**Volume per atom and formation energy for a set of crystals that contain neodymium**

Here are the volume per atom and formation energy I calculated for 18 crystals that contain neodymium, using PBE as implemented in VASP 6.6.1. The mean atomic mass is listed only for reference, since it follows from the formula rather than from the calculations.

| crystal | structure | volume per atom (Å³) | mean atomic mass (u) | formation energy (eV/atom) |
|---|---|---|---|---|
| NdMn4Bi12 | Im-3 | 29.2 | 169 | 0.073 |
| Nd4Co3Ge8 | Pmm2 | 19.7 | 89 | -0.656 |
| Nd3Ga4Co4 | I-43m | 18.5 | 86 | -0.433 |
| NdNi2As2 | P4/nmm | 16.8 | 82 | -0.828 |
| NdFe10Si2 | Immm | 12.9 | 58 | -0.207 |
| NdGaNi | Pnma | 19.3 | 91 | -0.562 |
| NdNi2Sn2 | P4/nmm | 20.1 | 100 | -0.532 |
| NdFe9Mo3 | Imm2 | 13.7 | 72 | 0.026 |
| Nd2Mn12As7 | P-3 | 15.3 | 70 | -0.315 |
| NdCo2Si3 | I4/mmm | 15.8 | 58 | -0.570 |
| NdFeCuSi3 | P-6m2 | 15.0 | 58 | -0.389 |
| NdV6SiGe5 | Cmcm | 15.7 | 65 | -0.412 |
| Nd3Fe20Ge6 | Fm-3m | 14.7 | 68 | 0.069 |
| NdCoPb4 | Cmcm | 26.7 | 172 | -0.047 |
| Nd3GaCoSe7 | P6_3 | 24.8 | 93 | -1.584 |
| Nd6InNi2 | Immm | 28.1 | 122 | -0.266 |
| NdInNiAg4 | Pnma | 20.0 | 107 | -0.148 |
| Nd3CrBeS7 | P6_3 | 21.4 | 60 | -1.887 |

The mean atomic mass follows the volume per atom fairly well, in the sense that crystals whose volume per atom is larger mostly have a higher mean atomic mass too. NdCo2Si3 and NdFe9Mo3 go against the trend. With a volume per atom of 15.8 Å³, NdCo2Si3 lies above NdFe9Mo3 at 13.7 Å³, while its mean atomic mass is lower, at 58 u against 72 u.

No crystal in the table has a volume per atom above that of NdMn4Bi12, which is 29.2 Å³, or below that of NdFe10Si2, which is 12.9 Å³. The 4 crystals that contain iron have a mean volume per atom of 14.1 Å³, while the others average 20.8 Å³.

Keep in mind that PBE tends to give slightly larger volumes than measured, so the densities are slightly too low. These calculations do not settle whether each of these crystals can be made, and some of them exist only on paper.